Below are maximum shift of a host atom, defect formation energy and outward shift of the neighbours of 9 point defects in crystals that contain gallium, calculated with PET-OMat-S+D3(BJ) using UPET.

```
crystal     crystal structure                                                                          defect  max. shift of a host atom (Å)  defect formation energy (eV)  mean outward shift of neighbours (Å)
Sc3Ga2InN6               P3m1                                      Ga vacancy (site 1 of 2), cell of 47 atoms                           0.14                          5.16                                  0.12
GaAlN2                   P3m1                             N vacancy (next to 3 Al and 1 Ga), cell of 31 atoms                           0.15                          4.42                                 -0.03
GaP               zinc blende                                                    Ga vacancy, cell of 31 atoms                           0.24                          4.38                                 -0.24
Ga4TeSe3                 P3m1                                      Se vacancy (site 2 of 3), cell of 31 atoms                           0.27                          2.90                                 -0.27
Ga3InTeSe3               P3m1  Te-on-In antisite, −0.75% biaxial strain in the (0001) plane, cell of 32 atoms                           0.91                          2.12                                  0.15
GaS                  P6_3/mmc           S vacancy, +0.8% biaxial strain in the (0001) plane, cell of 31 atoms                           0.21                          1.68                                 -0.20
GaSe                   P6_3mc                                      Se vacancy (site 3 of 4), cell of 47 atoms                           0.36                          1.67                                 -0.35
Al2GaInSb4                 Pm                                             Sb-on-Ga antisite, cell of 32 atoms                           0.35                          1.42                                  0.25
GaIn3TeSe3               P3m1                                             In-on-Ga antisite, cell of 32 atoms                           0.21                          0.15                                  0.12
```

- In this set, the defect formation energy shows no clear trend with the outward shift of the neighbours.
- The Sb-on-Ga antisite in Al2GaInSb4 tops the table in outward shift of the neighbours with 0.25 Å, while the Se vacancy in GaSe sits at the bottom with -0.35 Å.
- Averaged over the 4 crystals that contain indium, the outward shift of the neighbours is 0.16 Å, against -0.22 Å for the rest.

Defect energies here are for neutral defects, with atoms exchanged with the pure elements.